Table of band gap and formation energy for crystals of space group Cm

The values below are band gap and formation energy of 17 crystals of space group Cm, computed with PBEsol as implemented in VASP. Values of mean atomic mass follow from each formula and are not outputs of the calculations.

```
crystal        band gap (eV)  mean atomic mass (u)  formation energy (eV/atom)
Ga3SbAs2P2               0.0                    68                     −0.1037
Nb2AsP                   0.0                    73                     −0.9245
CoNi2PdSi8               0.0                    42                     −0.4569
Cs4Cr2S5                 0.4                    72                     −0.8114
Ge3PbS4                  0.5                    69                     −0.3393
Al2In2As3P               0.8                    67                     −0.3196
YSc5GaN7                 0.2                    34                     −1.7292
In3AgAu2Sn6              0.0                   130                     −0.0709
Al2In4SbN5               0.0                    59                     −0.2185
Na3TaNb2O9               2.1                    39                     −2.6311
Cs3Mg3BrCl8              4.6                    56                     −1.9991
GaInBiP                  0.0                   106                     −0.0494
YScIn2N4                 1.2                    52                     −0.8910
Al4In4SbAs3P4            0.5                    65                     −0.2786
W3Ge2SnO15               1.9                    50                     −1.8588
KLiMoO4                  4.0                    29                     −2.0971
Mg5CdTe6                 2.0                    83                     −0.7472
```

The highest formation energy in the table belongs to GaInBiP (−0.0494 eV/atom), the lowest to Na3TaNb2O9 (−2.6311 eV/atom). In this table, the formation energy tends to fall as the band gap rises. Al2In2As3P has a larger band gap than Nb2AsP (0.8 eV against 0.0 eV), yet its formation energy is higher: −0.3196 eV/atom against −0.9245 eV/atom. The 3 crystals that contain oxygen have a mean formation energy of −2.1957 eV/atom, the others a mean of −0.6385 eV/atom.